For 6 crystals of space group Pmc2_1 that contain antimony, the lattice parameter c, volume per atom, band gap and lattice parameter b were calculated with PBEsol in the unnamed code and are given below.

```
crystal     c (Å)  volume per atom (Å³)  band gap (eV)   b (Å)
GaInSbN      6.16                20.994            0.0  6.8967
GaInSbAs     7.10                28.278            0.0  7.4523
InAlSb2      7.35                31.690            0.5  7.7238
SrLi2CdSb2   7.92                25.272            0.4  8.3208
Na2SrCdSb2   8.00                28.744            0.2  9.0804
K2SrCdSb2    8.14                32.701            0.4  9.8014
```

Lattice parameter c and lattice parameter b put the crystals in the same order throughout.